### Formation energy and density of states near the Fermi level for a set of crystals of space group Cm that contain nitrogen

This table gives calculated values of the formation energy and density of states near the Fermi level for 12 crystals of space group Cm that contain nitrogen. The calculations used r2SCAN as implemented in GPAW. The mean atomic mass requires no calculation beyond the formula, so it is not a computed result.

| crystal | mean atomic mass (u) | formation energy (eV/atom) | DOS within 0.2 eV of the Fermi level (states/eV per atom) |
|---|---|---|---|
| Ta5WN3 | 125.6 | −0.868 | 0.4 |
| Ta5NbN3 | 115.5 | −1.033 | 0.3 |
| Ta4Nb2N3 | 105.7 | −1.042 | 0.3 |
| Ta3NbCN3 | 86.2 | −0.713 | 0.3 |
| Ta4VCN4 | 84.3 | −1.103 | 0.4 |
| TaNbN2 | 75.5 | −0.919 | 0.2 |
| VW3N5 | 74.7 | −0.529 | 0.4 |
| Hf2NbVN4 | 69.6 | −1.548 | 0.2 |
| HfTiCN | 63.1 | −1.502 | 0.3 |
| ZrNb2MoN4 | 53.6 | −1.068 | 0.3 |
| Nb3VN5 | 44.4 | −1.193 | 0.3 |
| HfTi3VN5 | 44.3 | −1.748 | 0.4 |

- There is a tendency for a higher formation energy to go with a higher mean atomic mass.
- VW3N5 and Ta5NbN3 go against this tendency. The formation energy of VW3N5 is higher (−0.529 eV/atom against −1.033 eV/atom), while its mean atomic mass is lower: 74.7 u against 115.5 u.
- Of the crystals in the table, VW3N5 has the highest formation energy at −0.529 eV/atom, and HfTi3VN5 has the lowest, at −1.748 eV/atom.